### Results for crystals of space group Imm2 that contain germanium: volume per atom, density, lattice parameter c and formation energy

The table below lists the volume per atom, density, lattice parameter c and formation energy of 6 crystals of space group Imm2 that contain germanium. I calculated all values with HSE06 in the unnamed code.

```
crystal	volume per atom (Å³)	density (g/cm³)	c (Å)	formation energy (eV/atom)
Ag2GeTeS2	25.56	5.20	6.147	-0.26
W4SiGe7	14.74	11.94	8.111	0.01
Zr3Mn3Ir3SiGe2	14.61	11.26	6.162	-0.32
Zr3Mn3Ir3Si2Ge	14.43	10.97	6.137	-0.36
W4Si3Ge5	14.34	11.41	8.025	-0.08
W4Si7Ge	13.56	10.25	7.843	-0.31
```

Crystals with a larger lattice parameter c mostly have a higher formation energy as well. Not every pair follows this. For Zr3Mn3Ir3SiGe2 the lattice parameter c is 6.162 Å and for Ag2GeTeS2 it is 6.147 Å, so Zr3Mn3Ir3SiGe2 has the larger lattice parameter c, yet the formation energy of Zr3Mn3Ir3SiGe2, -0.32 eV/atom, is lower than that of Ag2GeTeS2, -0.26 eV/atom.

The lattice parameter c ranges from 6.137 Å for Zr3Mn3Ir3Si2Ge up to 8.111 Å for W4SiGe7. Split into two groups, the table gives a mean lattice parameter c of 7.993 Å for the 3 crystals that contain tungsten and 6.149 Å for all others.